The values in the table are computed ones: the mean nearest-neighbour distance and surface energy of 9 films that contain nickel, from PET-OMat-S runs in UPET 0.3.1.

<table>
<tr><th>crystal</th><th>crystal structure</th><th>film</th><th>mean nearest-neighbour distance (Å)</th><th>surface energy (J/m²)</th></tr>
<tr><td>Ni2PtRu3(100)</td><td>Pmma</td><td>3.7 Å</td><td>2.47</td><td>2.3</td></tr>
<tr><td>CoNi2Si6(100)</td><td>Immm</td><td>5.7 Å</td><td>2.32</td><td>1.4</td></tr>
<tr><td>Be3Ni(100)</td><td>I4/mmm</td><td>7.8 Å</td><td>2.18</td><td>2.3</td></tr>
<tr><td>Fe2NiPt(110)</td><td>Pmmm</td><td>4.2 Å</td><td>2.47</td><td>1.8</td></tr>
<tr><td>NiRuSi2(100)</td><td>Pmn2_1</td><td>9.0 Å</td><td>2.32</td><td>1.8</td></tr>
<tr><td>VNi2(010)</td><td>Immm</td><td>7.1 Å</td><td>2.48</td><td>2.8</td></tr>
<tr><td>Ni2SiGe(001)</td><td>P2_1/m</td><td>17.3 Å</td><td>2.32</td><td>1.2</td></tr>
<tr><td>Ni3Sn2Bi2(001)</td><td>C2/m</td><td>15.6 Å</td><td>2.62</td><td>0.5</td></tr>
<tr><td>NiCu(110)</td><td>CsCl type</td><td>7.9 Å</td><td>2.44</td><td>1.8</td></tr>
</table>

For this set of crystals there is no obvious connection between the mean nearest-neighbour distance and the surface energy. Among these crystals, Ni3Sn2Bi2(001) has the lowest surface energy, 0.5 J/m², while VNi2(010) has the highest surface energy, 2.8 J/m². The mean nearest-neighbour distance of Fe2NiPt(110) (2.47 Å) is very close to that of VNi2(010) (2.48 Å), while the surface energy is clearly different: 1.8 J/m² for Fe2NiPt(110) and 2.8 J/m² for VNi2(010).